### Band gaps of crystals that contain sodium

For 12 crystals that contain sodium, the table gives band gaps as calculated with HSE03 in VASP 6.6.1. The crystal structures come from an earlier relaxation with r2SCAN. The mean atomic mass follows directly from each formula.

```
crystal        structure  mean atomic mass (u)  band gap (eV)
NaCuH2S2            Pccm                  25.4            2.8
Na2S        antifluorite                  26.0            3.3
NaAgCO3         P6_3/mmc                  31.8            2.5
Na4SeS5               Cm                  33.1            1.8
NaLaTi2O6         P4/mmm                  35.4            3.1
NaSbO3              Cmcm                  38.5            2.3
NaSbO3              Pnma                  38.5            2.7
Na2Se       antifluorite                  41.7            2.8
Na3ScBr4F2        I4/mmm                  47.2            4.7
Na5Ag3Se4          P-43m                  62.9            1.4
Na3ScI4F2         I4/mmm                  66.0            3.6
NaHf2BiO6          Fm-3m                  68.5            1.9
```

The largest band gap in the table belongs to Na3ScBr4F2, 4.7 eV, the smallest to Na5Ag3Se4, 1.4 eV. Across this table, band gap and mean atomic mass are not clearly related. Averaged over the 3 crystals that contain selenium, the band gap is 2.0 eV, against 3.0 eV for the others.